**Computed band gaps of crystals that contain barium**

The values in the table were obtained from PBE calculations in VASP and cover the band gaps of 8 crystals that contain barium. The geometries came from an earlier relaxation with PBEsol. No calculation was needed for the mean atomic mass, which followed from the formula.

| crystal | structure | band gap (eV) | mean atomic mass (u) |
|---|---|---|---|
| BaPd2SeC | P4mm | 0.00 | 88 |
| Ba2TiPbO6 | P4/mmm | 0.15 | 63 |
| BaHg2Si2Se7 | Pc | 1.08 | 96 |
| BaPd2P2 | P4/mmm | 0.00 | 82 |
| BaSrF4 | P4/nmm | 6.82 | 50 |
| BaSrAl2As2 | Pm | 0.00 | 71 |
| BaCO3 | C2/m | 4.34 | 39 |
| BaSrP4O12 | P2/m | 5.29 | 30 |

- Averaged over the 3 crystals that contain strontium, the band gap was 4.04 eV. For the other crystals, the mean was 1.11 eV.
- On the whole, the band gap was smaller where the mean atomic mass was higher, although the tendency was not strict.
- Comparing BaHg2Si2Se7 with BaSrAl2As2 went against the tendency: the mean atomic mass of BaHg2Si2Se7 was higher (96 u against 71 u), yet its band gap was larger (1.08 eV against 0.00 eV).